**Calculated maximum zone-centre phonon frequency without LO shift, minimum optical phonon frequency, formation energy and volume per atom for a set of crystals that contain boron**

The table below lists the maximum zone-centre phonon frequency without LO shift, minimum optical phonon frequency, formation energy and volume per atom of 12 crystals that contain boron, calculated with PET-OMAD-S in UPET.

| crystal | max. phonon at Γ, no LO shift (cm⁻¹) | min. optical phonon at Γ (cm⁻¹) | formation energy (eV/atom) | volume per atom (Å³) |
|---|---|---|---|---|
| Y2AlBN4 (Pmm2) | 931.96 | -466 | -0.925 | 12.279 |
| VZn2BAs4 (I-4) | 568.95 | 61 | 0.092 | 19.466 |
| ScTaB4 (Pmmm) | 817.96 | 233 | -0.921 | 9.212 |
| LiAuB2C2 (Imm2) | 1119.42 | -131 | 0.091 | 9.613 |
| Al2BAs2P (Imm2) | 610.75 | 90 | -0.212 | 18.593 |
| Cd3Pb3B2C2 (P-6m2) | 490.97 | -41 | 1.190 | 19.110 |
| Y2GaBN4 (P3m1) | 1145.56 | -312 | -0.709 | 13.341 |
| InB4P5 (Cm) | 748.68 | 80 | -0.194 | 13.586 |
| AlBSb2 (R3m) | 541.44 | 69 | 0.306 | 23.144 |
| LiCuB2C2 (Imm2) | 1123.13 | 76 | -0.080 | 8.107 |
| YInB2N4 (Pmm2) | 1117.51 | -192 | -0.382 | 10.835 |
| AuB3P3 (Pm) | 990.93 | -127 | 0.193 | 16.247 |

- AlBSb2 has the largest volume per atom in the set, at 23.144 Å³, while the smallest volume per atom belongs to LiCuB2C2, at 8.107 Å³.
- Sorting the table by maximum zone-centre phonon frequency without LO shift shows the volume per atom mostly decreasing as the maximum zone-centre phonon frequency without LO shift increases.
- Compare Y2GaBN4 and ScTaB4. The maximum zone-centre phonon frequency without LO shift of Y2GaBN4 (1145.56 cm⁻¹) is higher than that of ScTaB4 (817.96 cm⁻¹), but the volume per atom of Y2GaBN4 (13.341 Å³) is larger than that of ScTaB4 (9.212 Å³).

In the phonon table, any negative frequency should be taken as an imaginary one. A structure with imaginary frequencies is not stable in the form that was computed. These results say nothing about whether each crystal can be made, and some of them exist only on paper.